Results for point defects in crystals that contain oxygen: density of states near the Fermi level and maximum atomic spin moment

For each of 6 point defects in crystals that contain oxygen, the density of states near the Fermi level and maximum atomic spin moment were calculated with LDA using SIESTA 5.4.2 and are given in the table below. The crystal structures were relaxed beforehand with a different method, r2SCAN.

| crystal | crystal structure | defect | DOS within 0.4 eV of the Fermi level (states/eV per atom) | max. spin moment of an atom (μB) |
|---|---|---|---|---|
| FeCO3 | R-3c | 12.5% B | 0.687 | 3.69 |
| Ba2IrO4 | I4/mmm | Fe-doped, cell of 35 atoms | 0.471 | 3.61 |
| Sr2AlMoO6 | Fm-3m | O interstitial, cell of 41 atoms | 0.304 | 0.28 |
| SrRuO3 | I4/mcm | 4.17% N | 0.617 | 1.08 |
| Fe2O3 | R-3c | 4.17% F | 1.224 | 3.40 |
| IrO2 | P4_2/mnm | V-doped, cell of 24 atoms | 0.459 | 0.78 |

The extremes of maximum atomic spin moment are 3.69 μB for FeCO3 with 12.5% B and 0.28 μB for the O interstitial in Sr2AlMoO6. Crystals with a larger maximum atomic spin moment mostly have a higher density of states near the Fermi level as well. Compare FeCO3 with 12.5% B and Fe2O3 with 4.17% F. The maximum atomic spin moment is 3.69 μB for FeCO3 with 12.5% B and 3.40 μB for Fe2O3 with 4.17% F, and the density of states near the Fermi level is 0.687 states/eV per atom for FeCO3 with 12.5% B and 1.224 states/eV per atom for Fe2O3 with 4.17% F. The crystal with the larger maximum atomic spin moment thus has the lower density of states near the Fermi level, against the tendency.